**Results for crystals of space group P-31m: net spin moment per atom and degree of spin polarisation near the Fermi level**

Below you find the net spin moment per atom and degree of spin polarisation near the Fermi level for 8 crystals of space group P-31m. The numbers are calculated values. We used r2SCAN in the unnamed code.

```
crystal  net moment per atom (μB)  degree of spin polarisation (%)
Ni2Rh7                        0.5                             5.41
Mn2N                          1.7                             5.46
Fe7Ni2                        2.4                            55.75
Co7Ni2                        1.6                            70.95
CaIr2O6                       0.4                            82.44
CaRh2O6                       0.4                            96.88
Mn2ZnO6                       0.4                           100.00
CaCo2O6                       0.4                           100.00
```

Compare Ni2Rh7 with Mn2N. The degree of spin polarisation near the Fermi level is almost equal (5.41 % and 5.46 %). The net spin moment per atom is not: 0.5 μB for Ni2Rh7, 1.7 μB for Mn2N. The degree of spin polarisation near the Fermi level and the net spin moment per atom mostly move in opposite directions here. Where the degree of spin polarisation near the Fermi level is higher, the net spin moment per atom is usually smaller. Compare Fe7Ni2 with Ni2Rh7. The degree of spin polarisation near the Fermi level is 55.75 % for Fe7Ni2 and 5.41 % for Ni2Rh7. By the tendency, you would expect the opposite of what we find: the net spin moment per atom of Fe7Ni2 is larger, 2.4 μB against 0.5 μB.